Calculated values for films with (010) faces, mean nearest-neighbour distance and surface energy

The following table gives calculated mean nearest-neighbour distance and surface energy for 19 films with (010) faces. The calculations used PET-OMAD-S and were carried out in UPET.

| crystal | crystal structure | film | mean nearest-neighbour distance (Å) | surface energy (J/m²) |
|---|---|---|---|---|
| MgCdHgTe3(010) | Imm2 | 6.9 Å | 2.7626 | 0.270 |
| Zr2GaSb(010) | Amm2 | 5.8 Å | 2.7600 | 1.716 |
| TiNbAl6(010) | C2/m | 5.8 Å | 2.6681 | 1.976 |
| WMo(010) | Cmme | 8.9 Å | 2.6487 | 3.228 |
| TiSi(010) | Cmmm | 8.3 Å | 2.6181 | 1.265 |
| ZnAl4Ag2Pd(010) | Amm2 | 4.5 Å | 2.5741 | 1.222 |
| W2Si3Ge(010) | Cmmm | 11.9 Å | 2.5680 | 2.166 |
| AlIn5As6(010) | Cm | 19.2 Å | 2.5611 | 0.520 |
| HfTiSi2(010) | P2_1/m | 5.5 Å | 2.4874 | 2.045 |
| Nb6AsP5(010) | Imm2 | 10.1 Å | 2.4853 | 2.909 |
| Cu3AgPt2(010) | Amm2 | 3.7 Å | 2.4827 | 1.724 |
| Ru2SiGe(010) | Pmn2_1 | 11.7 Å | 2.4324 | 2.208 |
| BaS2(010) | C2/c | 9.4 Å | 2.4148 | 0.578 |
| Ga4InAs2P3(010) | Cm | 5.9 Å | 2.3811 | 0.749 |
| PdSi(010) | Pnma | 3.5 Å | 2.3339 | 1.462 |
| WP2(010) | Cmc2_1 | 22.4 Å | 2.2734 | 1.458 |
| CuAgS(010) | Pnma | 5.9 Å | 2.2363 | 0.338 |
| ZrTiC2(010) | Pmmn | 6.8 Å | 2.1820 | 1.808 |
| YSc3InN5(010) | Imm2 | 4.6 Å | 2.1755 | 1.067 |

The mean nearest-neighbour distance spans a range from 2.1755 Å for YSc3InN5(010) up to 2.7626 Å for MgCdHgTe3(010). In this table, mean nearest-neighbour distance and surface energy show no clear relation to each other. Although the mean nearest-neighbour distance of MgCdHgTe3(010) (2.7626 Å) almost matches that of Zr2GaSb(010) (2.7600 Å), the surface energy does not: 0.270 J/m² against 1.716 J/m².